Using FLEUR with LDA, I obtained density of states near the Fermi level and net spin moment per atom for 11 films with (111) faces. These are listed in the table. The geometries had been relaxed with PBEsol before I ran these calculations.

```
crystal         crystal structure                     film  DOS within 0.2 eV of the Fermi level (states/eV per atom)  net moment per atom (μB)
Fe3Pt(111)             Cu3Au type                    4.2 Å                                                        1.4                       2.1
Fe3Ni(111)             Cu3Au type                    8.0 Å                                                        1.6                       1.8
Co(111)                       fcc                   14.0 Å                                                        1.2                       1.6
FeNi3(111)             Cu3Au type                    6.0 Å                                                        1.1                       1.2
Fe9Pt5Ru6(111)                  –  11 Å, Ru at the surface                                                        1.5                       0.9
Ni(111)                       fcc                   10.0 Å                                                        1.8                       0.6
TiCo3(111)                      –   8 Å, Co at the surface                                                        1.4                       0.6
Ni2Au(111)                      –   7 Å, Ni at the surface                                                        2.2                       0.4
Ni3Mo2Si4(111)                  –   9 Å, Mo at the surface                                                        1.1                       0.4
Ni2Au3(111)                     –  12 Å, Ni at the surface                                                        1.6                       0.2
VCo2Si3(111)                    –   12 Å, V at the surface                                                        0.4                       0.0
```

Of all the crystals, Fe3Pt(111) has the largest net spin moment per atom, at 2.1 μB, and VCo2Si3(111) has the smallest, at 0.0 μB. No clear connection between the net spin moment per atom and the density of states near the Fermi level shows up in these results. For the 4 crystals that contain iron, the net spin moment per atom averages 1.5 μB. For all other crystals in the table it averages 0.5 μB.